The following table summarises the distance to the site's neighbours and maximum gap near the Fermi level obtained so far for 9 point defects in crystals that contain tellurium. Every value comes from a calculation with r2SCAN, run in the unnamed plane-wave code.

```
crystal      crystal structure                             defect  mean distance to neighbours (Å)  max. gap near the Fermi level (eV)
Zn2TeSe                  P-4m2         As-doped, cell of 32 atoms                            2.407                                1.43
ZnCdTe2                    R3m                             25% Al                            2.713                                1.17
Ga2TeS2                 I4_1md         Pb-doped, cell of 30 atoms                            2.799                                1.19
WMoTe4                       –  Bi-doped, sheet, cell of 36 atoms                            2.865                                1.05
AlAgTe2                  I-42d                             10% Sn                            2.919                                0.69
Pb2TeSe                    P-1         As-doped, cell of 32 atoms                            3.017                                0.77
Cd7HgTe2Se6               Amm2          I-doped, cell of 32 atoms                            3.046                                0.57
Cd5Te2SeS2                 R3m          I-doped, cell of 30 atoms                            3.081                                0.57
SiBiTe3                      –                    16.7% Sn, sheet                            3.116                                1.03
```

There is a general tendency for the maximum gap near the Fermi level to be smaller where the distance to the site's neighbours is larger, even if not every crystal follows it. This tendency does not hold everywhere. SiBiTe3 with 16.7% Sn has a larger distance to the site's neighbours than AlAgTe2 with 10% Sn (3.116 Å against 2.919 Å), yet its maximum gap near the Fermi level of 1.03 eV is larger than the 0.69 eV of AlAgTe2 with 10% Sn.